## Point defects in crystals that contain selenium: distance to the site's neighbours and substitution energy

This table contains distance to the site's neighbours and substitution energy of 6 point defects in crystals that contain selenium. The values come from r2SCAN calculations run in the unnamed code.

```json
[
  {"crystal": "Cu2ZnSnSe4", "crystal structure": "I-42m", "defect": "Y-doped, cell of 32 atoms", "mean distance to neighbours (Å)": 2.706, "substitution energy (eV)": -2.98},
  {"crystal": "Bi4SeS", "crystal structure": "P-3m1", "defect": "I-doped, cell of 36 atoms", "mean distance to neighbours (Å)": 3.340, "substitution energy (eV)": -0.77},
  {"crystal": "Cr3Se4", "crystal structure": "P-1", "defect": "V-doped, cell of 28 atoms", "mean distance to neighbours (Å)": 2.625, "substitution energy (eV)": -0.72},
  {"crystal": "Ge3SnTe3Se", "crystal structure": "Pm", "defect": "In-doped, cell of 32 atoms", "mean distance to neighbours (Å)": 3.119, "substitution energy (eV)": -0.11},
  {"crystal": "LiInSe2", "crystal structure": "I4_1/amd", "defect": "Te-doped, cell of 32 atoms", "mean distance to neighbours (Å)": 2.929, "substitution energy (eV)": 0.81},
  {"crystal": "SnPb4TeSe4", "crystal structure": "Cm", "defect": "Sb-doped, cell of 30 atoms", "mean distance to neighbours (Å)": 2.976, "substitution energy (eV)": 1.82}
]
```

Sb-doped SnPb4TeSe4 has the highest substitution energy, at 1.82 eV. Y-doped Cu2ZnSnSe4 has the lowest, at -2.98 eV. Distance to the site's neighbours and substitution energy show no consistent connection in these data.

Defect energies are for neutral defects, with atoms exchanged against the pure elements.